This table gives the longitudinal speed of sound and estimated Vickers hardness of 11 crystals that contain arsenic, as obtained from MACE-MPA-0 calculations carried out in MACE 0.3.16.

| crystal | structure | longitudinal speed of sound (km/s) | estimated Vickers hardness (GPa) |
|---|---|---|---|
| GaIn5SbAs4P | Pm | 3.9 | 3.19 |
| GaIn3As4 | Pmm2 | 4.0 | 3.38 |
| In4As3P | Pc | 4.1 | 3.43 |
| Al2GaIn3Sb4As2 | Cm | 4.0 | 3.44 |
| GaIn2As2P | P3m1 | 4.3 | 3.76 |
| In3AsP2 | I-4m2 | 4.5 | 3.95 |
| Al3SbAs2 | P3m1 | 5.2 | 4.42 |
| Al4Sb2AsP | Pm | 5.3 | 4.60 |
| GaBSbAs | R3m | 4.7 | 5.46 |
| Al4AsP3 | Amm2 | 7.5 | 6.40 |
| B8Sb4As3P | I-4m2 | 6.1 | 8.14 |

At the two ends of the range in longitudinal speed of sound are Al4AsP3, with 7.5 km/s, and GaIn5SbAs4P, with 3.9 km/s. Looking down the table, one sees that the estimated Vickers hardness mostly follows the longitudinal speed of sound: crystals with a higher longitudinal speed of sound usually have a higher estimated Vickers hardness. In4As3P is an exception to this trend: its longitudinal speed of sound is higher than that of Al2GaIn3Sb4As2 (4.1 km/s against 4.0 km/s), yet its estimated Vickers hardness is lower (3.43 GPa against 3.44 GPa). The mean longitudinal speed of sound is 4.1 km/s for the 6 crystals that contain indium and 5.8 km/s for all other entries.